### Results: ionisation energy, electron affinity and band gap of films with (100) faces

In the table, 14 films with (100) faces are listed together with their ionisation energy, electron affinity and band gap, obtained from vdW-DF-C09 calculations performed in SIESTA 5.4.2. Prior to these calculations, the structures had been relaxed using PBE.

\begin{tabular}{lrrrrr}
\hline
crystal & crystal structure & film & ionisation energy (eV) & electron affinity (eV) & band gap (eV) \\
\hline
Al3AsP2(100) & I-4m2 & 5.9 Å & 5.421 & 5.09 & 0.33 \\
AlFeF5(100) & Immm & 3.6 Å & 5.357 & 5.04 & 0.32 \\
Si2GeC(100) & Pmn2\_1 & 12.4 Å & 4.936 & 4.71 & 0.23 \\
Ge3Sn2(100) & C2/m & 12.5 Å, H-capped & 4.497 & 4.31 & 0.18 \\
ScInO3(100) & C2/m & 5.8 Å & 5.992 & 4.21 & 1.78 \\
AlGa2As3(100) & Imm2 & 10.2 Å & 5.043 & 4.16 & 0.88 \\
TiWO5(100) & Pmn2\_1 & 3.8 Å & 6.769 & 4.15 & 2.62 \\
BaFe2P2O8(100) & P-1 & 4.0 Å & 4.818 & 4.08 & 0.74 \\
Sc3Al2N5(100) & C2/m & 13.9 Å & 4.537 & 3.62 & 0.91 \\
Sr2ZrTiO6(100) & I4/m & 11.4 Å & 5.947 & 3.01 & 2.94 \\
CdSn2O3(100) & C2/m & 9.1 Å & 4.449 & 2.93 & 1.52 \\
ZrHfO4(100) & I-4m2 & 8.0 Å & 6.663 & 2.87 & 3.79 \\
Cs2S3(100) & Cmc2\_1 & 11.7 Å & 3.828 & 2.35 & 1.48 \\
BaSrHf2O6(100) & I-42m & 8.8 Å & 5.613 & 2.10 & 3.51 \\
\hline
\end{tabular}

In general, the band gap is smaller where the electron affinity is larger. This does not hold for Al3AsP2(100) compared with Ge3Sn2(100). With a larger electron affinity, 5.09 eV versus 4.31 eV, Al3AsP2(100) nonetheless has a larger band gap, 0.33 eV versus 0.18 eV. Of the crystals listed, ZrHfO4(100) has the largest band gap, 3.79 eV, and Ge3Sn2(100) has the smallest band gap, 0.18 eV. A comparison of AlGa2As3(100) and TiWO5(100) shows that a similar electron affinity (4.16 eV, 4.15 eV) does not imply a similar band gap (0.88 eV, 2.62 eV). A mean band gap of 2.41 eV is obtained for the 7 crystals that contain oxygen, compared with 0.62 eV for the others.